## Computed minimum direct gap and formation energy for crystals of space group Amm2 that contain nitrogen

Listed below are the minimum direct gap and formation energy of 9 crystals of space group Amm2 that contain nitrogen, as calculated with PBE+D3(BJ) using GPAW 26.7.0. The column for the mean atomic mass contains no calculated results, since this quantity is determined by the formula.

\begin{tabular}{lrrr}
\hline
crystal & mean atomic mass (u) & minimum direct gap (eV) & formation energy (eV/atom) \\
\hline
InB5N6 & 21 & 0.83 & -0.524 \\
InB7N8 & 19 & 0.75 & -0.736 \\
ScB5N6 & 15 & 1.21 & -0.795 \\
ScB7N8 & 15 & 1.72 & -0.937 \\
AlB5N6 & 14 & 2.87 & -0.984 \\
AlB7N8 & 13 & 2.83 & -1.062 \\
MoGeN2F4 & 34 & 2.65 & -1.440 \\
MoSiN2F4 & 29 & 2.39 & -1.818 \\
TiMoN2F4 & 31 & 1.73 & -1.911 \\
\hline
\end{tabular}

With 2.87 eV, AlB5N6 has the largest minimum direct gap of all crystals in the table, whereas the minimum direct gap of InB7N8 is smallest, at 0.75 eV. Where the formation energy is higher, the minimum direct gap is mostly smaller. One deviation from the trend is found when AlB5N6 is compared with TiMoN2F4: with a higher formation energy (-0.984 eV/atom against -1.911 eV/atom), AlB5N6 nevertheless has a minimum direct gap that is larger (2.87 eV against 1.73 eV).

Calculations of this kind do not show whether all of these crystals can be made, and some of them exist only on paper.